Density, formation energy and volume per atom of crystals that contain zirconium

The density, formation energy and volume per atom shown here for 9 crystals that contain zirconium were not measured but calculated, with r2SCAN as implemented in VASP 6.6.1. Values of the mean atomic mass were taken from the chemical formula and did not come from the calculations.

| crystal | structure | density (g/cm³) | formation energy (eV/atom) | mean atomic mass (u) | volume per atom (Å³) |
|---|---|---|---|---|---|
| Zr2AlRh4As | R-3m | 9.1 | −0.8515 | 87.00 | 15.863 |
| ZrW2N3 | I4/mmm | 12.9 | −0.5015 | 83.49 | 10.769 |
| ZrHf3TiN5 | Imm2 | 11.0 | −1.9711 | 74.46 | 11.282 |
| ZrHf3S8 | Pmmm | 6.1 | −1.4585 | 73.60 | 19.957 |
| ZrHfS4 | P-4m2 | 5.4 | −1.5570 | 66.33 | 20.546 |
| Zr3N2 | R-3c | 6.9 | −1.6235 | 60.34 | 14.476 |
| ZrS2 | fluorite | 4.2 | −1.5141 | 51.78 | 20.394 |
| CaZrIn2O6 | R32 | 5.8 | −2.4924 | 45.69 | 13.061 |
| Zr2SiN4 | spinel | 5.4 | −1.3738 | 38.08 | 11.817 |

Among these crystals, ZrS2 had the lowest density (4.2 g/cm³) and ZrW2N3 the highest (12.9 g/cm³). On the whole, the mean atomic mass increased with the density, so that crystals with a higher density mostly had a higher mean atomic mass.

A comparison of CaZrIn2O6 and ZrHfS4 gave a contrary result: CaZrIn2O6 had a higher density (5.8 g/cm³, against 5.4 g/cm³ for ZrHfS4), but its mean atomic mass was lower (45.69 u, against 66.33 u). The lower density of ZrHfS4 despite its heavier atoms followed from their larger volume per atom: 20.546 Å³ for ZrHfS4 and 13.061 Å³ for CaZrIn2O6. A mean density of 5.2 g/cm³ was found for the 3 crystals that contain sulfur, and one of 8.5 g/cm³ for the rest.